# Table of volume per atom and density for crystals of space group Pmmm

We calculated volume per atom and density for 10 crystals of space group Pmmm. The method was PBE. The program was VASP. The results are listed below. Mean atomic masses were not calculated by the method. They are taken from the formula.

```
crystal   mean atomic mass (u)  volume per atom (Å³)  density (g/cm³)
CsNa4Mg3                    37                  37.1             1.67
LiCl                        21                  35.5             0.99
GeSbTe3                    115                  30.9             6.20
SnCl                        77                  28.1             4.55
ZnSeS                       59                  22.8             4.29
CaS3                        34                  22.0             2.57
Hg2O                       139                  18.4            12.58
Ru                         101                  15.4            10.88
AuOs3                      192                  15.1            21.12
NaTaO2                      59                  14.6             6.73
```

- The volume per atom ranges from 14.6 Å³ for NaTaO2 to 37.1 Å³ for CsNa4Mg3.
- A larger volume per atom tends to go with a lower density.
- Compare GeSbTe3 with CaS3. The volume per atom of GeSbTe3, 30.9 Å³, is larger than the 22.0 Å³ of CaS3. The density of GeSbTe3, 6.20 g/cm³, is higher than the 2.57 g/cm³ of CaS3. This goes against the tendency.
- GeSbTe3 is denser than CaS3 despite a larger volume per atom. The reason is atomic mass. The atoms of GeSbTe3 weigh 115 u on average, and those of CaS3 weigh 34 u.